Table of shear modulus and volume per atom, crystals of four elements

The table below lists shear modulus and volume per atom for 11 crystals of four elements, calculated with PET-OMAD-S in UPET 0.3.1. Mean atomic mass is fixed by composition and is listed for reference, not as a result.

\begin{tabular}{lrrr}
\hline
crystal & shear modulus (GPa) & volume per atom (Å³) & mean atomic mass (u) \\
\hline
Lu2Ru2SiGe (Pmn2\_1) & 59.22 & 17.1 & 108.8 \\
Cd3Pb3B2C2 (P-6m2) & 23.33 & 19.1 & 100.4 \\
Zn3CdTe2S2 (Cmm2) & 22.79 & 24.7 & 78.5 \\
Al7Cu3Ir2Ru2 (P4mm) & 82.08 & 13.1 & 69.0 \\
ScAlInAs3 (Imm2) & 12.46 & 26.2 & 68.6 \\
ZnAl4CdSe8 (C2) & 22.25 & 24.4 & 65.5 \\
Zr7HfC2N6 (Pm) & 141.51 & 12.0 & 57.8 \\
Na6AsPSe8 (P-4) & 9.25 & 24.0 & 54.7 \\
ZrHfGe2O8 (I-4) & 91.98 & 10.3 & 45.2 \\
InB5As3N3 (Cm) & 82.78 & 12.1 & 36.3 \\
Mg3Si2GeN6 (P31m) & 83.73 & 11.2 & 23.8 \\
\hline
\end{tabular}

Volume per atom and shear modulus run against each other here: a larger volume per atom mostly comes with a lower shear modulus. Zn3CdTe2S2 and Na6AsPSe8 do not fit the tendency. The volume per atom of Zn3CdTe2S2 is larger (24.7 Å³ against 24.0 Å³), while its shear modulus is higher (22.79 GPa against 9.25 GPa). The volume per atom of Zr7HfC2N6 (12.0 Å³) is close to that of InB5As3N3 (12.1 Å³). Their shear modulus values, 141.51 GPa and 82.78 GPa, are not.

Not all of these crystals are necessarily makeable. The calculations don't address that, and some exist only on paper.